The table holds calculated elastic constant C12, elastic constant C33 and elastic constant C44. It covers 9 crystals that contain calcium. The calculations used SevenNet-l3i5+D3(BJ) in SevenNet 0.13.0.

| crystal | structure | C12 (GPa) | C33 (GPa) | C44 (GPa) |
|---|---|---|---|---|
| Ca2I3Br | P3m1 | 10.8 | 17.71 | 4.37 |
| CaMg2Bi2 | P-3m1 | 33.4 | 59.45 | 17.22 |
| CaMg2As2 | P-3m1 | 40.6 | 84.55 | 38.52 |
| Ca4PdS6 | R-3c | 45.7 | 99.27 | 26.39 |
| CaMg2N2 | P-3m1 | 74.9 | 199.99 | 84.36 |
| BaCaSn2O6 | P4/mmm | 87.0 | 287.55 | 69.84 |
| Ca2TaAlO6 | P4/mmm | 99.4 | 263.61 | 85.49 |
| Ca2TiSiO6 | P4/mmm | 101.4 | 322.14 | 123.78 |
| Ca2TiMnO6 | P4/mmm | 114.7 | 300.08 | 89.43 |

The highest elastic constant C44 belongs to Ca2TiSiO6, at 123.78 GPa. The lowest elastic constant C44 belongs to Ca2I3Br, at 4.37 GPa. There is a positive tendency. Where the elastic constant C44 is higher, the elastic constant C12 is mostly higher too. Compare CaMg2As2 and Ca4PdS6. The elastic constant C44 of CaMg2As2 is higher: 38.52 GPa against 26.39 GPa. But its elastic constant C12 is lower: 40.6 GPa against 45.7 GPa. These calculations do not show whether all of these crystals can be made. Some exist only on paper.